## Table of effective hole mass, minimum direct gap, effective electron mass and formation energy for crystals that contain carbon

For 8 crystals that contain carbon, we calculated the effective hole mass, minimum direct gap, effective electron mass and formation energy with PBE, using VASP, and collect the results in the following table.

| crystal | structure | hole mass (mₑ) | minimum direct gap (eV) | electron mass (mₑ) | formation energy (eV/atom) |
|---|---|---|---|---|---|
| Si3Sn2C5 | P3m1 | 0.507 | 1.87 | 0.395 | 0.3178 |
| Si9SnC2 | P3 | 0.332 | 1.18 | 0.296 | 0.1192 |
| GeC7 | P-43m | 0.351 | 2.51 | 0.433 | 0.6960 |
| SnC | wurtzite | 0.213 | 0.80 | 0.081 | 0.7507 |
| GeSnC2 | P3m1 | 0.337 | 1.31 | 0.142 | 0.6427 |
| CaCdC2O6 | R-3 | 2.148 | 4.08 | 0.840 | -1.8441 |
| GeSnC14 | Amm2 | 0.413 | 1.86 | 0.522 | 0.8519 |
| ZnCdC2S6 | R-3 | 0.877 | 1.22 | 0.520 | 0.0193 |

The minimum direct gap is largest for CaCdC2O6 (4.08 eV) and smallest for SnC (0.80 eV). In most cases, a larger minimum direct gap goes together with a larger effective hole mass. A comparison of GeC7 with ZnCdC2S6 runs against this tendency: GeC7 has a larger minimum direct gap (2.51 eV against 1.22 eV), and yet its effective hole mass, 0.351 mₑ, is smaller than the 0.877 mₑ of ZnCdC2S6.